# Computed effective electron mass and Young's modulus of selected crystals that contain tellurium

The following table gives calculated effective electron mass and Young's modulus for 11 crystals that contain tellurium. The calculations used r2SCAN+D3(BJ) and were carried out with the unnamed code.

```
crystal        structure  electron mass (mₑ)  Young's modulus (GPa)
SrZrTeO2          P4/mmm               0.385                  130.0
WMoTe2Se2          P-6m2               0.640                   85.2
Zn3Hg3TeSe3S2       P31m               0.057                   53.9
Zn2Cd4TeS5          P3m1               0.154                   53.1
Ga4TeSe2S           P3m1               0.167                   48.4
Al4TeSeS2           P3m1               0.714                   47.5
Ga2TeSe            P-6m2               0.132                   45.0
Al2TeSe              R3m               0.391                   42.1
In2TeSe              R3m               0.106                   35.3
Sn4TeS7             Fmm2               0.202                   34.3
TeSe5                 C2               0.191                   26.8
```

- Within the present data, the Young's modulus gives little indication of the effective electron mass.
- The effective electron mass ranges from 0.057 mₑ for Zn3Hg3TeSe3S2 to 0.714 mₑ for Al4TeSeS2.
- Ga4TeSe2S and Al4TeSeS2 have nearly the same Young's modulus (48.4 GPa and 47.5 GPa) but clearly different values of the effective electron mass (0.167 mₑ and 0.714 mₑ).